Density and mean nearest-neighbour distance of crystals of space group P3m1 that contain tin

The values below are calculated, not measured. They give the density and mean nearest-neighbour distance of 18 crystals of space group P3m1 that contain tin, from PBE runs in VASP 6.6.1. The mean atomic mass needs no calculation. The formula fixes it.

| crystal | mean atomic mass (u) | density (g/cm³) | mean nearest-neighbour distance (Å) |
|---|---|---|---|
| ZrSn3O8 | 48 | 2.651 | 1.94 |
| Si6SnC9 | 25 | 3.781 | 1.83 |
| ZnSn2SeS2 | 74 | 3.893 | 2.56 |
| Si2GeSn | 62 | 4.133 | 2.45 |
| Zn5SnSe3S3 | 65 | 4.524 | 2.44 |
| Cd3SnSe2S2 | 85 | 4.730 | 2.65 |
| Si2Ge3Sn7 | 92 | 5.023 | 2.63 |
| MgCdSn4O6 | 59 | 5.218 | 2.18 |
| Ge5Sn3 | 90 | 5.253 | 2.58 |
| Ge2SnTe2S | 92 | 5.543 | 2.81 |
| Al2Fe6Si3Sn | 49 | 5.788 | 2.41 |
| NbSiSnC | 63 | 5.874 | 2.10 |
| GeSn3C2 | 75 | 6.134 | 2.29 |
| SiSn2Pb5 | 163 | 6.992 | 2.88 |
| HfSiSnC | 84 | 7.369 | 2.14 |
| Fe6Si3SnPb2 | 79 | 8.464 | 2.44 |
| SnPb2C | 136 | 8.465 | 2.47 |
| In2AuSn | 136 | 8.724 | 2.98 |

- The mean nearest-neighbour distance is largest for In2AuSn (2.98 Å) and smallest for Si6SnC9 (1.83 Å).
- The mean atomic mass and the mean nearest-neighbour distance tend to rise together. A higher mean atomic mass usually comes with a larger mean nearest-neighbour distance.
- Si2GeSn and HfSiSnC are a counterexample. With 84 u against 62 u, HfSiSnC has the higher mean atomic mass. But its mean nearest-neighbour distance is smaller: 2.14 Å, against 2.45 Å for Si2GeSn.